# Table of defect formation energy and maximum shift of a host atom for oxygen interstitials

This table contains calculated values of defect formation energy and maximum shift of a host atom for 14 oxygen interstitials. The calculations used SevenNet-0 and were carried out in SevenNet.

| crystal | crystal structure | defect | defect formation energy (eV) | max. shift of a host atom (Å) |
|---|---|---|---|---|
| ScInSiGeO7 | P1 | O interstitial, cell of 34 atoms | 1.56 | 1.0 |
| LiTaO3 | R3c | O interstitial, cell of 41 atoms | 1.74 | 0.8 |
| TaN | NiAs type | O interstitial, cell of 37 atoms | 0.42 | 0.8 |
| Sc2O3 | C2/m | O interstitial, cell of 31 atoms | 1.77 | 0.7 |
| Sb | R-3m | O interstitial, cell of 33 atoms | -0.64 | 0.6 |
| B2SbAs | P-4m2 | O interstitial, cell of 33 atoms | -1.18 | 0.6 |
| AlGa2P3 | I-4m2 | O interstitial, cell of 31 atoms | -1.41 | 0.4 |
| Zr3TiNb2N6 | Cm | O interstitial, cell of 25 atoms | -0.50 | 0.4 |
| CuAu7 | C2/m | O interstitial, cell of 25 atoms | -0.07 | 0.4 |
| GaAl3As4 | Pm | O interstitial, cell of 33 atoms | -1.20 | 0.3 |
| ZrN | NiAs type | O interstitial, cell of 37 atoms | -0.95 | 0.3 |
| CuPt | R-3m | O interstitial, cell of 33 atoms | -0.28 | 0.3 |
| Al3CuRu2 | P4/mmm | O interstitial, cell of 25 atoms | -1.23 | 0.2 |
| Ti5Al2C3 | R-3m | O interstitial, cell of 41 atoms | -2.74 | 0.1 |

The largest value of defect formation energy is found for the O interstitial in Sc2O3, the smallest for the O interstitial in Ti5Al2C3. The two values are 1.77 eV and -2.74 eV. Crystals with a higher defect formation energy mostly have a larger maximum shift of a host atom as well. The O interstitial in CuPt and the O interstitial in B2SbAs deviate from this tendency. The O interstitial in CuPt has the higher defect formation energy of the two (-0.28 eV against -1.18 eV), yet its maximum shift of a host atom is smaller than that of the O interstitial in B2SbAs (0.3 Å against 0.6 Å). Another exception occurs for the O interstitial in ZrN relative to the O interstitial in AlGa2P3. Defect formation energy: -0.95 eV for the O interstitial in ZrN, -1.41 eV for the O interstitial in AlGa2P3, so the defect formation energy of the O interstitial in ZrN is higher. Maximum shift of a host atom: 0.3 Å for the O interstitial in ZrN, 0.4 Å for the O interstitial in AlGa2P3, so the maximum shift of a host atom of the O interstitial in ZrN is smaller. The energies listed are those of neutral defects, where atoms are exchanged with the pure elements.